**Films with (0001) faces and their mean nearest-neighbour distance and surface energy**

The table below lists the mean nearest-neighbour distance and surface energy of 8 films with (0001) faces. All values were calculated with PET-OMat-S in UPET.

| crystal | crystal structure | film | mean nearest-neighbour distance (Å) | surface energy (J/m²) |
|---|---|---|---|---|
| SiO2(0001) | P3_221 | 12.7 Å | 1.61 | 2.2 |
| Rh(0001) | hcp | 15.2 Å | 2.68 | 2.0 |
| Ni(0001) | hcp | 6.0 Å | 2.46 | 2.0 |
| VSi2(0001) | P6_222 | 4.2 Å | 2.45 | 2.0 |
| AlCoO3(0001) | R-3 | 8.6 Å | 1.82 | 1.5 |
| Ag(0001) | R-3m | 14.6 Å | 2.93 | 0.7 |
| EuMg2Bi2(0001) | P-3m1 | 7.6 Å | 2.97 | 0.4 |
| Te(0001) | P3_121 | 8.0 Å | 2.80 | 0.4 |

The mean nearest-neighbour distance ranges from 1.61 Å for SiO2(0001) to 2.97 Å for EuMg2Bi2(0001). A larger mean nearest-neighbour distance usually goes together with a lower surface energy in this table. Rh(0001) and AlCoO3(0001) run against this tendency. Rh(0001) has the larger mean nearest-neighbour distance (2.68 Å against 1.82 Å), yet its surface energy is higher (2.0 J/m² against 1.5 J/m²).